# A worked example: mean nearest-neighbour distance and surface energy in films with (010) faces

Here we look at 8 films with (010) faces. For each one, the mean nearest-neighbour distance and surface energy were computed with PET-MAD-S 1.6, using UPET 0.3.1, and the results are collected in the table.

\begin{tabular}{lrrrr}
\hline
crystal & crystal structure & film & mean nearest-neighbour distance (Å) & surface energy (J/m²) \\
\hline
TiMo3N2(010) & Imm2 & 8.4 Å & 2.0785 & 1.977 \\
Sc4AlInN6(010) & Pmmn & 4.7 Å & 2.1079 & 3.219 \\
Zn3CdS4(010) & Amm2 & 14.0 Å & 2.2711 & 1.433 \\
Zn2CdHgS4(010) & Cm & 5.9 Å & 2.3305 & 0.373 \\
Ga3AlAs4(010) & Cm & 6.0 Å & 2.4295 & 0.690 \\
TiSi(010) & Pnma & 5.5 Å & 2.4452 & 2.053 \\
Ga(010) & Cmce & 7.6 Å & 2.6107 & 0.975 \\
TaW(010) & Cmmm & 11.5 Å & 2.7401 & 2.906 \\
\hline
\end{tabular}

It is worth checking whether surface energy and mean nearest-neighbour distance are related. In this table they show no clear connection.